## Maximum atomic spin moment and gap between filled and empty levels across point defects in crystals that contain boron

For 7 point defects in crystals that contain boron, maximum atomic spin moment and gap between filled and empty levels were calculated with PBEsol using GPAW. The results are tabulated below.

| crystal | crystal structure | defect | max. spin moment of an atom (μB) | gap between filled and empty levels (eV) |
|---|---|---|---|---|
| AlInB4N6 | Cm | B vacancy (site 4 of 4), cell of 35 atoms | 0.141 | 0.0 |
| Al5BN6 | R3 | Pb-doped, cell of 48 atoms | 0.133 | 0.0 |
| BN | Cmc2_1 | Si-doped, +1% biaxial strain in the (11-20) plane, cell of 32 atoms | 0.195 | 0.1 |
| Sr2BBrN2 | R-3m | Sr vacancy, cell of 23 atoms | 0.162 | 0.4 |
| LuBO3 | R-3c | 16.7% Cl | 0.097 | 0.4 |
| SrB4S7 | Pmn2_1 | 3.57% As | 0.275 | 0.5 |
| B2O3 | P3_121 | B interstitial, cell of 46 atoms | 0.104 | 0.9 |

In this set, the gap between filled and empty levels does not follow the maximum atomic spin moment in any clear way. Averaged over the 4 crystals that contain nitrogen, the gap between filled and empty levels is 0.1 eV. For the rest it is 0.6 eV.